Below are band gaps of 14 crystals of space group Fm-3m. They come from G0W0@PBE calculations run in VASP 6.6.1. All structures come from an earlier relaxation with r2SCAN. The mean atomic mass is not a result of the calculations. It follows from the formula.

```json
[
  {"crystal": "Li3As", "mean atomic mass (u)": 23.9, "band gap (eV)": 1.86},
  {"crystal": "K2SiF6", "mean atomic mass (u)": 24.5, "band gap (eV)": 11.96},
  {"crystal": "KScTi2O6", "mean atomic mass (u)": 27.6, "band gap (eV)": 2.38},
  {"crystal": "SrCaTi2O6", "mean atomic mass (u)": 31.9, "band gap (eV)": 3.41},
  {"crystal": "Ca2ZrPbO6", "mean atomic mass (u)": 47.5, "band gap (eV)": 4.00},
  {"crystal": "K2TaSbO6", "mean atomic mass (u)": 47.7, "band gap (eV)": 4.48},
  {"crystal": "Sr2YSbO6", "mean atomic mass (u)": 48.2, "band gap (eV)": 5.54},
  {"crystal": "Ba2ZrTiO6", "mean atomic mass (u)": 51.0, "band gap (eV)": 3.74},
  {"crystal": "Rb2SnCl6", "mean atomic mass (u)": 55.8, "band gap (eV)": 5.08},
  {"crystal": "K2TaBiO6", "mean atomic mass (u)": 56.4, "band gap (eV)": 1.92},
  {"crystal": "Ba2HfTiO6", "mean atomic mass (u)": 59.7, "band gap (eV)": 3.87},
  {"crystal": "Tl2SiF6", "mean atomic mass (u)": 61.2, "band gap (eV)": 7.65},
  {"crystal": "Ba2TiPbO6", "mean atomic mass (u)": 62.6, "band gap (eV)": 2.43},
  {"crystal": "K3Bi", "mean atomic mass (u)": 81.6, "band gap (eV)": 0.70}
]
```

In these data, the mean atomic mass does not follow the band gap in any clear way. K2SiF6 has the largest band gap in the table, at 11.96 eV. K3Bi has the smallest, at 0.70 eV.